### Crystals of four elements: band gaps

The table lists 14 crystals of four elements together with their band gaps, calculated with mTASK in VASP. The structures used here are those obtained earlier by relaxation with PBEsol. No calculation enters the mean atomic mass, which is given by the formula of each crystal.

```
crystal,band gap (eV),mean atomic mass (u)
AlGaHgSe2 (C2/m),2.57,91
TaPb2BiO6 (I4/m),2.57,90
Ga2AgAsSe2 (I-4m2),0.96,80
Zn2GeSnAs4 (I-4),0.99,78
ScTaPb2O6 (I4/m),3.85,74
Ga2AgAuS4 (I-4),1.51,72
Ga2AgAsS2 (I-4m2),1.36,64
Li2Mg2BiAs (P-4m2),1.75,58
ZnAg2SiS4 (I-4),3.35,55
ZnAlAsS (R3m),2.92,50
TiNb3CN3 (R3m),0.00,48
RuWMoO8 (Cm),0.00,46
Mg2Zn3CdS6 (P31m),4.26,46
ZnAlPS (R3m),3.57,39
```

No systematic dependence of the mean atomic mass on the band gap can be discerned among the crystals listed. The mean band gap is 3.02 eV over the 5 crystals that contain zinc and 1.62 eV over the remaining ones.